Mean nearest-neighbour distance, shear modulus and bulk modulus across a set of crystals of two elements

In the following table, 15 crystals of two elements are compared by their mean nearest-neighbour distance, shear modulus and bulk modulus. These values come from calculations with LDA in CP2K 2026.2.

| crystal | structure | mean nearest-neighbour distance (Å) | shear modulus (GPa) | bulk modulus (GPa) |
|---|---|---|---|---|
| CaGe2 | P6_3mc | 2.651 | 38.3 | 57.89 |
| CuSe | zinc blende | 2.330 | 11.5 | 86.87 |
| Sb2Te3 | R-3m | 3.027 | 26.5 | 42.68 |
| Ti3Hg | Cu3Au type | 2.856 | 53.8 | 139.93 |
| Se3S | Im-3m | 2.720 | 18.6 | 89.62 |
| Al2Co | CdI2 type | 2.401 | 63.8 | 129.50 |
| LaTe | CsCl type | 3.354 | 35.8 | 69.93 |
| ZrN | rock salt | 2.261 | 170.7 | 287.93 |
| ZrTe | WC type | 2.882 | 64.6 | 110.35 |
| CdCl2 | Pnnm | 2.590 | 13.5 | 44.70 |
| CoSi | P2_13 | 2.281 | 129.0 | 247.41 |
| InAs | zinc blende | 2.619 | 27.6 | 59.46 |
| Sb2S3 | P-3m1 | 2.693 | 19.8 | 42.79 |
| BiSe | P2_1/c | 2.730 | 13.2 | 36.17 |
| Si7Ge | Pm | 2.332 | 64.2 | 94.02 |

Crystals with a higher bulk modulus mostly have a higher shear modulus as well, although this is a tendency and not a strict rule. An exception is CuSe: its bulk modulus is higher than that of Sb2Te3 (86.87 GPa against 42.68 GPa), yet its shear modulus is lower (11.5 GPa against 26.5 GPa). Likewise, Se3S does not follow the pattern when it is compared with CaGe2. With 89.62 GPa for Se3S and 57.89 GPa for CaGe2, Se3S has the higher bulk modulus, but its shear modulus is lower (18.6 GPa against 38.3 GPa). The shear modulus ranges from 11.5 GPa for CuSe up to 170.7 GPa for ZrN.